The following values are calculated, not measured: minimum optical phonon frequency and elastic constant C44 for 9 crystals of three elements, obtained with PET-MAD-S 1.6 in UPET.

| crystal | min. optical phonon at Γ (cm⁻¹) | C44 (GPa) |
|---|---|---|
| SrRuN2 (P4/nmm) | 97.32 | 47 |
| SiPbAs2 (I-42d) | 31.38 | 16 |
| Cd2PI (R3m) | 34.10 | 5 |
| Zr3HfN4 (P4/mmm) | 101.30 | 98 |
| Al7As6P (R3) | 104.74 | 36 |
| Cd6Te5S (P-4m2) | 25.55 | 19 |
| Sc3ZrN4 (Pm-3m) | 219.62 | 168 |
| Cd2PbSe3 (P-3m1) | 46.37 | 31 |
| NaIn5S8 (F-43m) | 40.01 | 27 |

At the upper end of the minimum optical phonon frequency values is Sc3ZrN4 with 219.62 cm⁻¹. At the lower end is Cd6Te5S with 25.55 cm⁻¹. On the whole, the minimum optical phonon frequency follows the elastic constant C44: where the elastic constant C44 is higher, the minimum optical phonon frequency is usually higher too. Compare Cd6Te5S with Cd2PI. The elastic constant C44 is 19 GPa for Cd6Te5S and 5 GPa for Cd2PI, so it is higher for Cd6Te5S, yet the minimum optical phonon frequency of Cd6Te5S, 25.55 cm⁻¹, is lower than the 34.10 cm⁻¹ of Cd2PI.